# Maximum shift of a host atom and density of states near the Fermi level of point defects in crystals that contain silicon

Listed below are maximum shift of a host atom and density of states near the Fermi level for 7 point defects in crystals that contain silicon. None of the values is measured, since all come from r2SCAN calculations in VASP.

```
crystal     crystal structure                                                      defect  max. shift of a host atom (Å)  DOS within 0.4 eV of the Fermi level (states/eV per atom)
Mg14SiSb                P-6m2                            O interstitial, cell of 33 atoms                          0.184                                                      0.319
PdRuSi4                  R-3m                 Si vacancy (10-fold site), cell of 23 atoms                          0.228                                                      0.393
Si4Ge2SnC3               P3m1  Si-on-C antisite (next to 3 Si and 1 Sn), cell of 30 atoms                          0.291                                                      0.135
YRu2Si2                I4/mmm                          Ru-on-Y antisite, cell of 25 atoms                          0.083                                                      0.487
MgCuSi                  P-62m                                Mg vacancy, cell of 26 atoms                          0.289                                                      0.390
Zr2TiPtSi4                 Pm                 Zr vacancy (15-fold site), cell of 31 atoms                          0.308                                                      0.486
CoNiSi4                  R-3m                                Co vacancy, cell of 23 atoms                          0.112                                                      0.219
```

The Ru-on-Y antisite in YRu2Si2 shows the highest density of states near the Fermi level in the table, with 0.487 states/eV per atom. The Si-on-C antisite in Si4Ge2SnC3 lies at the other end, with 0.135 states/eV per atom. The maximum shift of a host atom varies without a clear dependence on the density of states near the Fermi level. The density of states near the Fermi level is almost identical for the Ru-on-Y antisite in YRu2Si2 (0.487 states/eV per atom) and the Zr vacancy in Zr2TiPtSi4 (0.486 states/eV per atom). The maximum shift of a host atom, by contrast, is 0.083 Å for the Ru-on-Y antisite in YRu2Si2 and 0.308 Å for the Zr vacancy in Zr2TiPtSi4.